Calculated effective electron mass and density of crystals that contain gold

For 13 crystals that contain gold, the table gives effective electron mass and density. The values come from r2SCAN+D3(BJ) calculations that I run in the unnamed code. I include the mean atomic mass for comparison, but it comes straight from the formula, not from the calculations. Calculations of this kind cannot show that all of these crystals can be made. Some of them exist only on paper.

| crystal | structure | electron mass (mₑ) | density (g/cm³) | mean atomic mass (u) |
|---|---|---|---|---|
| AuC2N3 | Cmcm | 0.275 | 5.31 | 43.8 |
| AlAuF4 | Cmmm | 0.806 | 6.01 | 50.0 |
| LaTi2AuO6 | P4/mmm | 0.479 | 7.51 | 52.8 |
| ScAuF4 | Cmmm | 0.744 | 5.45 | 53.0 |
| GaAuF4 | Cmmm | 0.627 | 6.50 | 57.1 |
| Au2C2SN2O | Pm | 0.907 | 5.83 | 61.8 |
| InAuF4 | Cmmm | 0.549 | 6.41 | 64.6 |
| AuBS2 | I-42d | 0.240 | 7.15 | 68.0 |
| CuAu2PS4 | I-4 | 0.147 | 6.66 | 77.1 |
| ScGaAu2S4 | P-3m1 | 0.365 | 6.30 | 79.6 |
| ScGaAu2Se4 | P-3m1 | 0.129 | 7.03 | 103.1 |
| AuBr | P4_2/ncm | 0.698 | 8.36 | 138.4 |
| Au5HI4 | I4/mmm | 0.274 | 7.90 | 149.3 |

On the whole, the mean atomic mass rises with the density: where the density is higher, the mean atomic mass tends to be higher too. LaTi2AuO6 and ScGaAu2S4 go against this: LaTi2AuO6 has the higher density (7.51 g/cm³ against 6.30 g/cm³), yet its mean atomic mass is lower, 52.8 u against 79.6 u. Although ScGaAu2S4 has heavier atoms than LaTi2AuO6, it is the less dense of the two. Its volume per atom is 20.98 Å³ compared with 11.66 Å³, and that outweighs the extra mass. AuC2N3 has the lowest density, 5.31 g/cm³, and AuBr the highest, 8.36 g/cm³.